### Minimum direct gaps for a set of crystals of space group I4_1/amd that contain oxygen

For 16 crystals of space group I4_1/amd that contain oxygen, the minimum direct gaps were calculated with PBE. The calculations were run in CP2K, and the results are collected in the table below. Each crystal structure had first been relaxed using PBEsol. The mean atomic mass requires no calculation of the crystal. It is fixed by the composition.

| crystal | mean atomic mass (u) | minimum direct gap (eV) |
|---|---|---|
| TaInO4 | 60 | 3.06 |
| BaCu2O2 | 59 | 1.17 |
| TaGaO4 | 52 | 3.81 |
| LuVO4 | 48 | 2.91 |
| TaAlO4 | 45 | 3.94 |
| LuPO4 | 45 | 6.07 |
| TaBO4 | 43 | 3.63 |
| LaVO4 | 42 | 3.03 |
| LaPO4 | 39 | 5.69 |
| LiInO2 | 38 | 2.58 |
| GeO2 | 35 | 2.87 |
| YPO4 | 31 | 6.09 |
| ZrSiO4 | 31 | 4.98 |
| NbBO4 | 28 | 2.70 |
| TiO2 | 27 | 2.44 |
| ScPO4 | 23 | 4.83 |

The minimum direct gap ranges from 1.17 eV for BaCu2O2 to 6.09 eV for YPO4. In this table, the mean atomic mass and the minimum direct gap show no clear relation. A mean minimum direct gap of 5.67 eV is found for the 4 crystals that contain phosphorus. The rest of the table gives a mean of 3.09 eV.